For 14 films that contain zinc, the minimum direct gap, surface energy, electron affinity and mean nearest-neighbour distance below were calculated with PBEsol in GPAW.

| crystal | crystal structure | film | minimum direct gap (eV) | surface energy (J/m²) | electron affinity (eV) | mean nearest-neighbour distance (Å) |
|---|---|---|---|---|---|---|
| ZnHg2Te2Se(100) | Imm2 | 8.8 Å | 0.7 | 0.20 | 4.32 | 2.61 |
| ZnHgTeSe(11-20) | P3m1 | 8.6 Å | 1.1 | 0.22 | 4.29 | 2.50 |
| ZnHgS2(11-20) | R3m | 4.0 Å | 1.9 | 0.26 | 4.01 | 2.31 |
| Zn2TeS(11-20) | P3m1 | 6.1 Å | 2.2 | 0.29 | 3.54 | 2.35 |
| Zn2AsI(11-20) | P3m1 | 6.2 Å | 1.8 | 0.29 | 3.57 | 2.44 |
| ZnCl2(100) | Pna2_1 | 12.8 Å | 3.2 | 0.30 | 3.93 | 2.21 |
| ZnCdSeS(11-20) | P3m1 | 6.0 Å | 2.1 | 0.32 | 3.88 | 2.37 |
| ZnCdTeSe(11-20) | R3m | 8.6 Å | 1.5 | 0.33 | 3.97 | 2.50 |
| Zn2CdHgS4(010) | Cm | 5.9 Å | 2.0 | 0.36 | 4.04 | 2.32 |
| Zn2SeS(11-20) | P3m1 | 7.8 Å | 2.4 | 0.39 | 3.59 | 2.30 |
| ZnSe2(110) | Pa-3 | 8.8 Å | 0.9 | 0.43 | 4.31 | 2.43 |
| MgZn2S3(11-20) | P3m1 | 3.9 Å | 2.9 | 0.44 | 3.29 | 2.25 |
| ZnPbPF(100) | P4/nmm | 7.9 Å | 1.2 | 0.51 | 3.55 | 2.34 |
| SrZn2P2(11-20) | P-3m1 | 6.1 Å | 0.8 | 0.80 | 3.13 | 2.50 |

Crystals with a larger mean nearest-neighbour distance mostly have a smaller minimum direct gap. An exception: Zn2TeS(11-20) has a larger mean nearest-neighbour distance than ZnHgS2(11-20) (2.35 Å against 2.31 Å), and still its minimum direct gap of 2.2 eV is larger than that of ZnHgS2(11-20), 1.9 eV. Zn2TeS(11-20) and ZnPbPF(100) have nearly the same mean nearest-neighbour distance (2.35 Å and 2.34 Å), but their minimum direct gap differs clearly: 2.2 eV against 1.2 eV.